Calculations with HSE06, run in VASP 6.6.1, gave the maximum atomic spin moment and maximum gap near the Fermi level of 16 point defects in crystals that contain tungsten, which are listed in the table. The crystal structures had been relaxed beforehand with r2SCAN.

```
crystal     crystal structure                             defect  max. spin moment of an atom (μB)  max. gap near the Fermi level (eV)
WSnO5                      Pm         Ta-doped, cell of 28 atoms                               0.2                                 2.4
WTeSe                       –   P-doped, sheet, cell of 36 atoms                               0.2                                 0.9
WMoSe2S2                    –  Bi-doped, sheet, cell of 36 atoms                               0.2                                 1.2
WSeS                        –                      25% Bi, sheet                               0.2                                 1.3
Mg3WN4                 Pmn2_1         Ta-doped, cell of 32 atoms                               0.2                                 4.0
CaWO4                  I4_1/a         Nb-doped, cell of 24 atoms                               0.3                                 4.5
WPbO4                   P2_13          V-doped, cell of 24 atoms                               0.4                                 4.4
Ba2CdWO6                Fm-3m       Ba vacancy, cell of 29 atoms                               0.5                                 3.3
MgWO4                    P2/c         Ag-doped, cell of 24 atoms                               0.6                                 2.0
WO3                    P6/mmm                           11.1% Pt                               0.6                                 0.6
HfWO5                      Cc         Ta-doped, cell of 28 atoms                               0.7                                 2.0
SrWO4                  I4_1/a         Sc-doped, cell of 24 atoms                               0.7                                 3.6
HfW2O8                  P-3m1         Ta-doped, cell of 33 atoms                               0.7                                 3.7
Sc3Al3WO12                 R3   O interstitial, cell of 39 atoms                               0.8                                 2.0
NiWO4                    P2/c       Ni vacancy, cell of 23 atoms                               1.6                                 2.3
Mn3WO6                    R-3         Ta-doped, cell of 40 atoms                               4.5                                 2.1
```

The values did not reveal any clear link between the maximum atomic spin moment and the maximum gap near the Fermi level. Averaged over the 3 crystals that contain selenium, the maximum gap near the Fermi level was 1.1 eV. For the other crystals, the mean was 2.8 eV.